**Calculated formation energy, band gap on the k-point mesh and net spin moment per atom: crystals of space group R-3m that contain oxygen**

Calculated formation energy, band gap on the k-point mesh and net spin moment per atom are given here for 8 crystals of space group R-3m that contain oxygen. The method is PBE+U, and the program is VASP 6.6.1. A gap below 0.1 eV counts as zero.

```json
[
  {"crystal": "Ba2VTeO6", "formation energy (eV/atom)": -2.48, "gap on the k-point mesh (eV)": 0.8, "net moment per atom (μB)": 0.00},
  {"crystal": "Ba3LuV4O12", "formation energy (eV/atom)": -2.91, "gap on the k-point mesh (eV)": 1.2, "net moment per atom (μB)": 0.05},
  {"crystal": "K2VB2O6", "formation energy (eV/atom)": -2.59, "gap on the k-point mesh (eV)": 1.4, "net moment per atom (μB)": 0.09},
  {"crystal": "Rb2CrMo3O12", "formation energy (eV/atom)": -2.09, "gap on the k-point mesh (eV)": 0.9, "net moment per atom (μB)": 0.11},
  {"crystal": "Li5VNi4O10", "formation energy (eV/atom)": -1.71, "gap on the k-point mesh (eV)": 0.0, "net moment per atom (μB)": 0.30},
  {"crystal": "Na5Mn4FeO10", "formation energy (eV/atom)": -1.91, "gap on the k-point mesh (eV)": 0.0, "net moment per atom (μB)": 1.05},
  {"crystal": "KMn2O3", "formation energy (eV/atom)": -1.84, "gap on the k-point mesh (eV)": 0.2, "net moment per atom (μB)": 1.33},
  {"crystal": "Sr3Mn10O17", "formation energy (eV/atom)": -2.19, "gap on the k-point mesh (eV)": 0.0, "net moment per atom (μB)": 1.40}
]
```

The table shows a tendency. As the formation energy grows, the band gap on the k-point mesh mostly falls. Compare KMn2O3 with Sr3Mn10O17. The formation energy of KMn2O3 is higher: -1.84 eV/atom against -2.19 eV/atom. The band gap on the k-point mesh of KMn2O3 is larger: 0.2 eV against 0.0 eV.

Whether these crystals can all be made is not shown by such calculations. Some are purely hypothetical.